The table lists the density of states near the Fermi level and mean nearest-neighbour distance of 10 films that contain copper, all calculated with PBE in VASP.

| crystal | crystal structure | film | DOS within 0.2 eV of the Fermi level (states/eV per atom) | mean nearest-neighbour distance (Å) |
|---|---|---|---|---|
| CoCuAg(010) | P2_1/m | 5.4 Å | 0.896 | 2.4451 |
| Al3CuPt(11-20) | P3m1 | 8.5 Å | 0.294 | 2.4992 |
| AlCoCu(11-20) | P3m1 | 5.3 Å | 0.885 | 2.4048 |
| AlCu(110) | P4/mmm | 6.2 Å | 0.417 | 2.5954 |
| MgAl3Cu(001) | – | 12 Å, Mg at the surface | 0.400 | 2.6536 |
| NiCuTeSe(10-10) | – | 7 Å, Se at the surface | 0.814 | 2.5486 |
| CoCu(11-20) | WC type | 6.2 Å | 1.100 | 2.3918 |
| NiCu2Pt(010) | C2/m | 6.7 Å | 1.047 | 2.5019 |
| Ni3CuSn2(001) | – | 13 Å, Sn at the surface | 0.748 | 2.5448 |
| CuAu(110) | P4/mmm | 10.1 Å | 0.301 | 2.7081 |

We find the highest density of states near the Fermi level for CoCu(11-20), at 1.100 states/eV per atom, and the lowest density of states near the Fermi level for Al3CuPt(11-20), at 0.294 states/eV per atom. The density of states near the Fermi level and the mean nearest-neighbour distance mostly move in opposite directions in this table. AlCu(110) and Al3CuPt(11-20) break the tendency. The density of states near the Fermi level is higher for AlCu(110) (0.417 states/eV per atom, against 0.294 states/eV per atom), while the mean nearest-neighbour distance is larger for AlCu(110) (2.5954 Å, against 2.4992 Å). On average, the density of states near the Fermi level is 0.960 states/eV per atom for the 3 crystals that contain cobalt and 0.574 states/eV per atom for the others.